## A table of minimum direct gaps for crystals that contain sulfur

Calculated minimum direct gaps are given for 14 crystals that contain sulfur, using PBE as implemented in FLEUR MaX-R8.1. Unlike the other columns, the mean atomic mass comes from the formula alone.

```
crystal    structure  mean atomic mass (u)  minimum direct gap (eV)
KLuS2           R-3m                  69.5                     3.18
BaS        NiAs type                  84.7                     2.42
Li5CuSO2      P4/mmm                  18.0                     2.38
Na4SnS4      P-42_1c                  37.7                     2.07
LuAl2GaS6         R3                  49.1                     1.80
Y3BePS4        P-43m                  48.3                     1.73
LaCuSO        P4/nmm                  62.6                     1.66
MgCdS2          R-3m                  50.2                     1.56
Mg3TeSeS        P3m1                  51.9                     1.46
LiNbS3           R3c                  39.2                     1.00
ZrS2        P4_2/nmc                  51.8                     0.90
CaZn2TeS2       Imm2                  60.4                     0.87
InS           I4/mcm                  73.4                     0.30
GeSnS2            Cm                  63.9                     0.28
```

With 3.18 eV, the minimum direct gap of KLuS2 is the largest in the set. At the other end, GeSnS2 has 0.28 eV. The tabulated values show no consistent link between mean atomic mass and minimum direct gap.